### Computed Poisson's ratio and maximum zone-centre phonon frequency without LO shift for crystals of four elements

In this section I turn to 12 crystals of four elements. Their Poisson's ratio and maximum zone-centre phonon frequency without LO shift, as listed below, come from calculations with PET-MAD-S 1.6+D3(BJ) that I carried out in UPET. The mean atomic mass is derived from the formula of each crystal and not from the calculations.

```
crystal      structure  Poisson's ratio  mean atomic mass (u)  max. phonon at Γ, no LO shift (cm⁻¹)
Zn2Hg2SeS3         R3m             0.36                 88.39                                   326
CuBiSbCl          P3m1             0.30                107.43                                   199
Rb4TiPtH12       P-3m1             0.18                 33.16                                  2164
Zn5Hg2Te6Se       Imm2             0.31                112.33                                   210
Y2ScInN4         I-4m2             0.23                 49.20                                   471
AlBPN            P-6m2             0.25                 20.69                                  1045
Al2Ga2InP5          Cm             0.26                 46.31                                   444
BiSb3Te5Se          Cm             0.26                129.12                                   177
BiSbS2I2        Pmc2_1             0.28                108.11                                   311
LiHfAlPd         F-43m             0.28                 79.71                                   413
GeSnSe3S          P3m1             0.31                 76.72                                   342
Y2Sc3Al2N7         R3m             0.21                 33.19                                   713
```

On the whole, crystals with a higher maximum zone-centre phonon frequency without LO shift have a lower Poisson's ratio, although there are exceptions. I note an exception in GeSnSe3S and BiSb3Te5Se. Although GeSnSe3S has a higher maximum zone-centre phonon frequency without LO shift (342 cm⁻¹) than BiSb3Te5Se (177 cm⁻¹), its Poisson's ratio of 0.31 is higher than the 0.26 found for BiSb3Te5Se. I have separated the 3 crystals that contain sulfur from the rest. Their mean Poisson's ratio is 0.32, against 0.25 for the others. No crystal in the table exceeds Zn2Hg2SeS3 in Poisson's ratio (0.36), and none falls below Rb4TiPtH12 (0.18).